# On the effective hole mass, Poisson's ratio, longitudinal speed of sound and electronic permittivity of crystals that contain chlorine

The 7 crystals that contain chlorine in the following table are characterised by their effective hole mass, Poisson's ratio, longitudinal speed of sound and electronic permittivity, each value being the result of a calculation with LDA in VASP.

```json
[
  {"crystal": "AgCl (rock salt)", "hole mass (mₑ)": 0.6, "Poisson's ratio": 0.4395, "longitudinal speed of sound (km/s)": 3.627, "electronic relative permittivity": 5.772},
  {"crystal": "Cs5KCl6 (C2/m)", "hole mass (mₑ)": 1.1, "Poisson's ratio": 0.2635, "longitudinal speed of sound (km/s)": 3.252, "electronic relative permittivity": 3.104},
  {"crystal": "Cs3KCl4 (Im-3m)", "hole mass (mₑ)": 1.0, "Poisson's ratio": 0.2614, "longitudinal speed of sound (km/s)": 3.339, "electronic relative permittivity": 3.067},
  {"crystal": "Cs2ICl (R-3m)", "hole mass (mₑ)": 1.5, "Poisson's ratio": 0.3250, "longitudinal speed of sound (km/s)": 2.469, "electronic relative permittivity": 2.902},
  {"crystal": "RbAg3Cl4 (Pm-3m)", "hole mass (mₑ)": 0.7, "Poisson's ratio": 0.3877, "longitudinal speed of sound (km/s)": 3.556, "electronic relative permittivity": 4.827},
  {"crystal": "BaCaCl2F2 (P4mm)", "hole mass (mₑ)": 1.4, "Poisson's ratio": 0.3151, "longitudinal speed of sound (km/s)": 4.817, "electronic relative permittivity": 3.229},
  {"crystal": "Ba4I5Cl3 (Pm)", "hole mass (mₑ)": 0.9, "Poisson's ratio": 0.3201, "longitudinal speed of sound (km/s)": 3.040, "electronic relative permittivity": 4.265}
]
```

A tendency can be seen between the two properties, in that a higher electronic permittivity usually comes with a smaller effective hole mass. The tendency does not hold everywhere. Compared with Cs3KCl4, BaCaCl2F2 has the higher electronic permittivity (3.229 against 3.067) but an effective hole mass that is larger, 1.4 mₑ against 1.0 mₑ. A mean effective hole mass of 1.2 mₑ is found for the 3 crystals that contain caesium, and of 0.9 mₑ for the rest. The effective hole masses range from 0.6 mₑ for AgCl up to 1.5 mₑ for Cs2ICl.